## Films that contain phosphorus compared by work function and density of states near the Fermi level

The table lists the work function and density of states near the Fermi level of 7 films that contain phosphorus, calculated with PBEsol in CP2K. Before these calculations, the crystal structures were relaxed with r2SCAN.

```
crystal         crystal structure    film  work function (eV)  DOS within 0.2 eV of the Fermi level (states/eV per atom)
LuCoCuP2(100)               I-4m2   5.6 Å                4.34                                                        0.6
SrPdP(11-20)             P6_3/mmc   8.2 Å                3.63                                                        0.8
NbAsP(100)                   C2/m   4.0 Å                4.36                                                        0.6
La5As4P(010)                 Immm  12.2 Å                3.71                                                        0.1
HfP(11-20)               P6_3/mmc   9.1 Å                4.21                                                        0.5
Ta2NbP3(10-10)              P-62m  19.7 Å                4.45                                                        0.3
NbNi4P2(001)             P4_2/mnm   3.5 Å                4.79                                                        0.9
```

In this table, the density of states near the Fermi level and the work function show no clear relation. Splitting the table, we find a mean work function of 4.53 eV for the 3 crystals that contain niobium and of 3.97 eV for all others.